This table covers 14 crystals of space group P4/mmm. For each, the mean nearest-neighbour distance, density and minimum optical phonon frequency were computed with CHGNet 0.3.0. The chgnet package was used.

| crystal | mean nearest-neighbour distance (Å) | density (g/cm³) | min. optical phonon at Γ (cm⁻¹) |
|---|---|---|---|
| CoPt | 2.6495 | 15.750 | 79.1 |
| NiW | 2.6349 | 15.224 | 124.6 |
| Be2PtRu | 2.4167 | 11.728 | 58.0 |
| LuPb2AsO6 | 2.1331 | 9.194 | -313.4 |
| Ba2TaFeO6 | 2.1690 | 7.254 | -27.9 |
| Sr2HfMnO6 | 2.1238 | 6.425 | -51.4 |
| Sr3HfTi2O9 | 2.1433 | 5.815 | -132.7 |
| Sn2TeS | 3.0060 | 5.773 | -99.5 |
| SrCoCO2 | 2.0459 | 5.550 | -405.2 |
| WMoO6 | 1.9248 | 5.448 | -196.1 |
| Sr2ZrMnO6 | 2.1331 | 5.198 | 21.7 |
| Sr2TiMnO6 | 2.1000 | 5.192 | -58.4 |
| NaYAsBr | 2.9027 | 4.357 | 47.5 |
| CrMoO6 | 1.8516 | 3.800 | -256.8 |

The minimum optical phonon frequency ranges from -405.2 cm⁻¹ for SrCoCO2 to 124.6 cm⁻¹ for NiW. The minimum optical phonon frequency and the mean nearest-neighbour distance tend to rise together. A higher minimum optical phonon frequency is mostly found with a larger mean nearest-neighbour distance. One exception is Be2PtRu compared with Sn2TeS: Be2PtRu has the higher minimum optical phonon frequency of the two (58.0 cm⁻¹ against -99.5 cm⁻¹), yet its mean nearest-neighbour distance is smaller (2.4167 Å against 3.0060 Å). Some phonon frequencies in the table are listed as negative. These are imaginary frequencies, and they show that the structure is unstable in this form.